### Shear modulus and density in a set of crystals that contain titanium

For 11 crystals that contain titanium, the shear modulus and density were calculated with MACE-MPA-0, using MACE, and the results are collected in the following table.

```json
[
  {"crystal": "Zr2TiNbO8", "structure": "C2/m", "shear modulus (GPa)": 82, "density (g/cm³)": 5.0},
  {"crystal": "ZrTiSi2Ge2", "structure": "C2", "shear modulus (GPa)": 84, "density (g/cm³)": 5.8},
  {"crystal": "Ti5Ni3", "structure": "P4/mmm", "shear modulus (GPa)": 38, "density (g/cm³)": 6.0},
  {"crystal": "TiPdSi2", "structure": "Pmc2_1", "shear modulus (GPa)": 25, "density (g/cm³)": 6.0},
  {"crystal": "CaTiCd4Sb4", "structure": "P2/m", "shear modulus (GPa)": 12, "density (g/cm³)": 6.3},
  {"crystal": "GdTiO3", "structure": "cubic perovskite", "shear modulus (GPa)": 72, "density (g/cm³)": 7.0},
  {"crystal": "Hf4Ti2SiGeO16", "structure": "Pmmm", "shear modulus (GPa)": 106, "density (g/cm³)": 7.2},
  {"crystal": "TiNbGe4", "structure": "F222", "shear modulus (GPa)": 103, "density (g/cm³)": 7.3},
  {"crystal": "HfTiN", "structure": "Cmmm", "shear modulus (GPa)": 110, "density (g/cm³)": 9.5},
  {"crystal": "TiTaCo6", "structure": "P4/mmm", "shear modulus (GPa)": 97, "density (g/cm³)": 10.1},
  {"crystal": "Ti3Al4W9", "structure": "C2", "shear modulus (GPa)": 108, "density (g/cm³)": 12.7}
]
```

As the density increases, the shear modulus mostly increases too. An exception is CaTiCd4Sb4. Its density of 6.3 g/cm³ exceeds the 5.0 g/cm³ of Zr2TiNbO8, but its shear modulus, 12 GPa, is lower than that of Zr2TiNbO8, 82 GPa. Of the crystals listed, HfTiN has the highest shear modulus, 110 GPa, and CaTiCd4Sb4 the lowest, 12 GPa.